For 19 crystals that contain selenium, the band gap and formation energy were computed with r2SCAN using VASP 6.6.1, and the results are collected in the following table.

```
crystal              band gap (eV)  formation energy (eV/atom)
AlGaCu2Se2S2 (C2)              1.3                       -0.75
GeSb2Se4 (I-4m2)               0.0                       -0.14
Tl2CdSe2O6 (R-3m)              3.5                       -1.04
HgPb3Se4 (R-3m)                0.5                       -0.52
NaLi7Se4 (P-43m)               3.5                       -1.41
GeSeS (I2_12_12_1)             2.2                       -0.36
PtPbTeSe (P4/mmm)              0.0                       -0.15
SrGeTeSe6 (P312)               0.0                       -0.37
Th2P2SeS (P4mm)                0.0                       -1.69
Pb5Te2SeS2 (I4mm)              0.8                       -0.56
Rb2Li2SeS (P2_1/m)             3.2                       -1.40
Zn2BeSeS2 (I-4m2)              3.0                       -0.97
Cu2HgPbSeS3 (Cc)               0.0                       -0.29
TiSn3Se8 (R-3m)                0.2                       -0.59
Nb2Se5 (C2/m)                  0.0                       -0.55
PtSnSe (P2_13)                 0.6                       -0.63
ZnAu2GeSe2S2 (Fmm2)            0.0                       -0.25
Hg5Se2S3 (Cm)                  0.0                       -0.21
Pd2Sb2TeSe (P2_1)              0.0                       -0.40
```

An inverse relation between band gap and formation energy is observed: a larger band gap mostly goes with a lower formation energy. This does not hold for GeSeS compared with Th2P2SeS. With a larger band gap, 2.2 eV versus 0.0 eV, GeSeS nonetheless has a higher formation energy, -0.36 eV/atom versus -1.69 eV/atom.